The following values of density, formation energy and volume per atom were calculated for 10 crystals that contain arsenic with PBE+D3, using SIESTA 5.4.2.

| crystal | structure | density (g/cm³) | formation energy (eV/atom) | volume per atom (Å³) |
|---|---|---|---|---|
| Ge3Sn3As8 | R3 | 5.291 | 0.1385 | 26.303 |
| Ga3In2As5 | C2 | 5.220 | -0.3240 | 25.874 |
| Ga3InSb3As | Amm2 | 5.303 | -0.1468 | 29.913 |
| K4ZnAs2 | R-3m | 2.428 | -0.4887 | 36.306 |
| Ga4Sb2AsP | Pm | 5.043 | -0.2512 | 25.861 |
| GaAs | wurtzite | 5.080 | -0.3653 | 23.643 |
| CaAs2O6 | P-31m | 4.368 | -1.6629 | 12.078 |
| MgZnAsF | P-6m2 | 3.982 | -1.2593 | 19.140 |
| Ga2In3Sb3As2 | R3m | 5.332 | -0.1389 | 31.112 |
| AlGa2InAs4 | P3m1 | 4.831 | -0.3434 | 24.958 |

The density ranges from 2.428 g/cm³ for K4ZnAs2 to 5.332 g/cm³ for Ga2In3Sb3As2. In most cases, a higher formation energy goes with a higher density. K4ZnAs2 and CaAs2O6 run against this tendency: K4ZnAs2 has the higher formation energy (-0.4887 eV/atom against -1.6629 eV/atom), yet its density is lower (2.428 g/cm³ against 4.368 g/cm³). Averaged over the 6 crystals that contain gallium, the density is 5.135 g/cm³, against 4.017 g/cm³ for the rest.